Table of bulk modulus and estimated Vickers hardness for crystals of two elements

The bulk modulus and estimated Vickers hardness given here for 6 crystals of two elements are calculated values, obtained with vdW-DF-cx in SIESTA.

| crystal | structure | bulk modulus (GPa) | estimated Vickers hardness (GPa) |
|---|---|---|---|
| SiC | zinc blende | 216.95 | 28.51 |
| SiC | wurtzite | 219.74 | 28.28 |
| Si3Ge | P-4m2 | 82.28 | 8.58 |
| AlN | wurtzite | 197.60 | 18.10 |
| InAs | zinc blende | 54.05 | 3.81 |
| SiC | P6_3mc | 218.41 | 28.39 |

The bulk modulus ranges from 54.05 GPa for InAs to 219.74 GPa for SiC (wurtzite). A higher estimated Vickers hardness is in general accompanied by a higher bulk modulus. The tendency is not followed by SiC (zinc blende) and SiC (wurtzite). Although the estimated Vickers hardness of SiC (zinc blende) is higher (28.51 GPa against 28.28 GPa), its bulk modulus is lower than that of SiC (wurtzite) (216.95 GPa against 219.74 GPa). For the 3 crystals that contain carbon, the mean bulk modulus amounts to 218.37 GPa. For all others it is 111.31 GPa.